Below are calculated densities of states near the Fermi level for 10 crystals of three elements. The values come from LDA (VWN) calculations run in FLEUR MaX-R8.1. Before these calculations, all structures were relaxed with PBEsol. Unlike the other columns, the mean atomic mass does not come from the calculations but from the formula.

```
crystal,structure,mean atomic mass (u),DOS within 0.2 eV of the Fermi level (states/eV per atom)
ZnGeTe2,I4/mcm,98.30,0.4
BaRu2As2,I4/mmm,97.86,0.3
Ag6AsN,P-6m2,92.02,0.4
Hf3TiN4,Pm-3m,79.92,0.4
Cr3Mo3Ge2,R32,73.64,0.7
AlCu6Rh,P-6m2,63.90,0.4
VZnAs,C2,63.75,0.8
TiVGe2,Pmmm,61.02,0.7
Al3NiAg,P3m1,49.50,0.2
InBP2,P3m1,46.89,0.1
```

VZnAs marks the upper end of the density of states near the Fermi level range with 0.8 states/eV per atom, and InBP2 the lower end with 0.1 states/eV per atom. The mean atomic mass does not follow the density of states near the Fermi level in any clear way. Of the entries, 3 contain germanium. Their mean density of states near the Fermi level is 0.6 states/eV per atom, compared with 0.4 states/eV per atom for the remainder.